Crystals with the cubic perovskite structure and their calculated band gap and mean nearest-neighbour distance

For 16 crystals with the cubic perovskite structure, we calculated the band gap and mean nearest-neighbour distance with MS2, using VASP. The results are collected in the table below. Only the mean atomic mass is not a computed quantity here, as it is determined by the formula.

```
crystal  mean atomic mass (u)  band gap (eV)  mean nearest-neighbour distance (Å)
SnPbO3                     75          2.042                               2.1990
NaTaO3                     50          2.453                               2.1366
PbZrO3                     69          2.429                               2.2441
YAlRh3                     85          0.000                               2.4186
SrRuSe3                    85          0.000                               2.6692
SrTiO3                     37          2.205                               2.1200
YGaRh3                     93          0.000                               2.4400
BaFeO3                     48          0.000                               2.1177
CsPbCl3                    89          2.219                               3.0678
CsSnCl3                    72          0.839                               3.0068
HfPbO3                     87          2.477                               2.2202
SrSnO3                     51          1.781                               2.2019
GeSnO3                     48          1.882                               2.1680
PbTiO3                     61          1.869                               2.1234
SrRuO3                     47          0.000                               2.1370
BaZrO3                     55          3.484                               2.2734
```

A higher mean atomic mass is mostly accompanied by a larger mean nearest-neighbour distance in this set, though not in every case. Compared with BaZrO3, SnPbO3 has a higher mean atomic mass (75 u versus 55 u) but a mean nearest-neighbour distance that is smaller (2.1990 Å versus 2.2734 Å), contrary to the general tendency. Among these crystals, CsPbCl3 has the largest mean nearest-neighbour distance, 3.0678 Å, and BaFeO3 the smallest, 2.1177 Å.